The 8 point defects in crystals that contain sulfur in the table below are compared by their gap between filled and empty levels, maximum atomic spin moment, maximum shift of a host atom and outward shift of the neighbours, which were computed with VASP at the rev-vdW-DF2 level.

\begin{tabular}{lrrrrrr}
\hline
crystal & crystal structure & defect & gap between filled and empty levels (eV) & max. spin moment of an atom (μB) & max. shift of a host atom (Å) & mean outward shift of neighbours (Å) \\
\hline
WMoTeS3 & P3m1 & Mo-on-S antisite (site 3 of 3), cell of 24 atoms & 0.000 & 1.57 & 0.07 & -0.06 \\
BPS4 & I222 & P-on-S antisite, +2.4\% biaxial strain in the (001) plane, cell of 36 atoms & 0.474 & 0.31 & 0.08 & -0.01 \\
WMoSe3S & P3m1 & W-on-Se antisite (site 2 of 3), cell of 24 atoms & 0.000 & 1.13 & 0.09 & -0.09 \\
W3Se2S4 & Cm & W-on-Se antisite (site 2 of 2), cell of 27 atoms & 0.110 & 1.31 & 0.10 & -0.03 \\
MnPS3 & C2/m & Mn vacancy, cell of 29 atoms & 0.000 & 4.16 & 0.15 & 0.08 \\
SnSeS & P3m1 & Se vacancy (site 1 of 2), cell of 23 atoms & 0.000 & 0.01 & 0.55 & 0.02 \\
Al4Se3S & Cm & Al-on-S antisite, cell of 32 atoms & 0.083 & 0.06 & 0.59 & 0.39 \\
Ga2SeS & P-6m2 & S-on-Ga antisite (next to 1 Ga and 3 Se), cell of 32 atoms & 0.232 & 0.32 & 0.82 & 0.18 \\
\hline
\end{tabular}

At 0.82 Å, the maximum shift of a host atom of the S-on-Ga antisite in Ga2SeS is the largest in the table, whereas the Mo-on-S antisite in WMoTeS3 has the smallest maximum shift of a host atom, with 0.07 Å. The outward shift of the neighbours and the maximum shift of a host atom appear to be linked, since a larger outward shift of the neighbours generally comes with a larger maximum shift of a host atom in this set. The Mo-on-S antisite in WMoTeS3 does not follow this trend, however: its outward shift of the neighbours is larger than that of the W-on-Se antisite in WMoSe3S (−0.06 Å against −0.09 Å), yet its maximum shift of a host atom, 0.07 Å, is smaller than the 0.09 Å of the W-on-Se antisite in WMoSe3S.